# Crystals of three elements, calculated volume per atom and Debye temperature

For 18 crystals of three elements we calculated the volume per atom and Debye temperature with optB88-vdW in VASP. The values are set out in the following table.

| crystal | structure | volume per atom (Å³) | elastic Debye temperature (K) |
|---|---|---|---|
| B4PN3 | P-43m | 7.40 | 1502.48 |
| Al4PN3 | P-43m | 12.78 | 773.94 |
| V2CN | P-6m2 | 10.36 | 680.33 |
| Li2TiAl | Heusler | 14.75 | 569.67 |
| NbAlRu2 | Heusler | 14.78 | 481.44 |
| Al2CoNi | Heusler | 11.82 | 460.21 |
| TaAlRu2 | Heusler | 14.77 | 451.97 |
| NbNiSi | half-Heusler | 15.21 | 430.76 |
| TaNiSi | half-Heusler | 15.19 | 355.03 |
| TaNbW2 | Heusler | 16.97 | 294.60 |
| HfPtSi | half-Heusler | 18.94 | 289.74 |
| Sr3PbO | Pm-3m | 27.50 | 273.63 |
| CuPd2Sn | P4/mmm | 15.80 | 266.86 |
| Mg2AuAs | Heusler | 18.88 | 251.68 |
| LiMgBi | half-Heusler | 26.36 | 230.58 |
| Sn2TeSe | R-3m | 30.24 | 229.16 |
| Ba3PbO | Pm-3m | 33.40 | 211.52 |
| AuPd2Sn | P4/mmm | 17.31 | 178.08 |

For Debye temperature, the extremes are B4PN3 at 1502.48 K and AuPd2Sn at 178.08 K, the former being the highest and the latter the lowest in the table. There is a general tendency for the Debye temperature to be lower where the volume per atom is larger. Compare Sr3PbO with AuPd2Sn: volume per atom 27.50 Å³ against 17.31 Å³, Debye temperature 273.63 K against 178.08 K. Here the larger volume per atom comes with a higher Debye temperature, contrary to the tendency. Splitting the table, the 3 crystals that contain nitrogen give a mean Debye temperature of 985.58 K and the others 331.66 K.